# Calculated volume per atom, elastic constant C12, elastic constant C11 and elastic constant C44 for crystals with the zinc-blende structure

The table below lists the volume per atom, elastic constant C12, elastic constant C11 and elastic constant C44 of 8 crystals with the zinc-blende structure, calculated with GFN1-xTB in tblite.

| crystal | volume per atom (Å³) | C12 (GPa) | C11 (GPa) | C44 (GPa) |
|---|---|---|---|---|
| TiC | 11.97 | 157.6 | 235.6 | 43.2 |
| CuI | 29.68 | 46.5 | 66.5 | 24.2 |
| BN | 5.89 | 208.6 | 752.0 | 433.3 |
| BAs | 13.06 | 92.0 | 289.8 | 154.1 |
| CuCl | 20.89 | 54.8 | 69.5 | 18.2 |
| CuBr | 24.50 | 46.5 | 60.1 | 16.9 |
| GeC | 12.42 | 105.2 | 265.8 | 132.7 |
| BeSe | 17.01 | 55.2 | 153.0 | 87.7 |

At one end of the volume per atom range stands CuI with 29.68 Å³. At the other end stands BN with 5.89 Å³. A higher elastic constant C12 mostly goes with a smaller volume per atom in this table. The series CuCl 20.89 Å³, CuBr 24.50 Å³, CuI 29.68 Å³ varies only one element down a group of the periodic table. The volume per atom rises at every step. For the 3 entries that contain copper, the volume per atom averages 25.02 Å³. For all other entries it averages 12.07 Å³.